We calculated the minimum optical phonon frequency and lattice parameter a for 7 crystals of the CdI2 type and collected the results in the table below. The method was PET-OMat-S+D3(BJ), and the program was UPET.

```json
[
  {"crystal": "PtS2", "min. optical phonon at Γ (cm⁻¹)": 290.80, "a (Å)": 3.569},
  {"crystal": "SiS2", "min. optical phonon at Γ (cm⁻¹)": 229.40, "a (Å)": 3.271},
  {"crystal": "SnS2", "min. optical phonon at Γ (cm⁻¹)": 199.59, "a (Å)": 3.670},
  {"crystal": "MgCl2", "min. optical phonon at Γ (cm⁻¹)": 159.89, "a (Å)": 3.620},
  {"crystal": "HfS2", "min. optical phonon at Γ (cm⁻¹)": 140.36, "a (Å)": 3.606},
  {"crystal": "SnSe2", "min. optical phonon at Γ (cm⁻¹)": 118.55, "a (Å)": 3.846},
  {"crystal": "HfSe2", "min. optical phonon at Γ (cm⁻¹)": 88.28, "a (Å)": 3.725}
]
```

The largest lattice parameter a in the table belonged to SnSe2, with 3.846 Å, and the smallest to SiS2, with 3.271 Å. When we sorted the crystals by minimum optical phonon frequency, the lattice parameter a mostly went the other way: where the minimum optical phonon frequency was higher, the lattice parameter a was usually smaller. The trend breaks for SnS2 and HfS2. Although the minimum optical phonon frequency of SnS2 is higher (199.59 cm⁻¹, compared with 140.36 cm⁻¹ for HfS2), the lattice parameter a of SnS2 is larger (3.670 Å, compared with 3.606 Å). Among the crystals, 4 contain sulfur. Their mean lattice parameter a was 3.529 Å, while the others had a mean lattice parameter a of 3.730 Å.